Each of the 9 crystals that contain oxygen in the table has its Poisson's ratio and formation energy listed, as calculated with rVV10 in VASP.

```
crystal         structure  Poisson's ratio  formation energy (eV/atom)
GeSnO2             P4/nmm            0.289                      −1.336
BaSiO3   cubic perovskite            0.228                      −2.673
SnO                Pmn2_1            0.268                      −1.388
GePbO2             P4/nmm            0.338                      −1.204
BaSnO2               P4mm            0.342                      −2.074
BaTiO3   cubic perovskite            0.236                      −3.360
GeSnO2               P4mm            0.295                      −1.344
MoO3                 Pnma            0.202                      −2.110
SnO                P4/nmm            0.260                      −1.464
```

In most pairs, the crystal with the higher Poisson's ratio also has the higher formation energy. BaSnO2 and GeSnO2 (P4/nmm) go against this. The Poisson's ratio is 0.342 for BaSnO2 and 0.289 for GeSnO2 (P4/nmm), while the formation energy is −2.074 eV/atom for BaSnO2 and −1.336 eV/atom for GeSnO2 (P4/nmm), so BaSnO2 has the lower formation energy despite its higher Poisson's ratio. The Poisson's ratio ranges from 0.202 for MoO3 up to 0.342 for BaSnO2.